The table below lists the calculated lattice parameter b and band gap of 9 crystals of space group Cmm2 that contain sulfur. All values were obtained with PBEsol in VASP.

| crystal | b (Å) | band gap (eV) |
|---|---|---|
| Tl8Te3SeS4 | 11.45 | 0.000 |
| NbAu3Te2S2 | 8.72 | 0.000 |
| SiGeSn2S8 | 8.34 | 0.000 |
| Zn3CdTe2S2 | 8.31 | 0.671 |
| TiVW2S8 | 8.18 | 0.000 |
| TaCu3Se2S2 | 7.94 | 1.647 |
| NbCu3Se2S2 | 7.92 | 1.421 |
| VCu3Se2S2 | 7.81 | 0.861 |
| Mg3Zn2BeCd2S8 | 7.80 | 2.332 |

The band gap increases without interruption in the series VCu3Se2S2 0.861 eV, NbCu3Se2S2 1.421 eV, TaCu3Se2S2 1.647 eV, in which one element descends through its group. Broadly speaking, band gap and lattice parameter b move in opposite directions in this table. The trend fails for TaCu3Se2S2 against VCu3Se2S2: TaCu3Se2S2 leads in band gap (1.647 eV against 0.861 eV), but its lattice parameter b is larger (7.94 Å against 7.81 Å). Those 3 crystals that contain tellurium average 0.224 eV in band gap, while the remaining ones average 1.043 eV. With PBEsol, calculated band gaps usually come out smaller than experiment shows.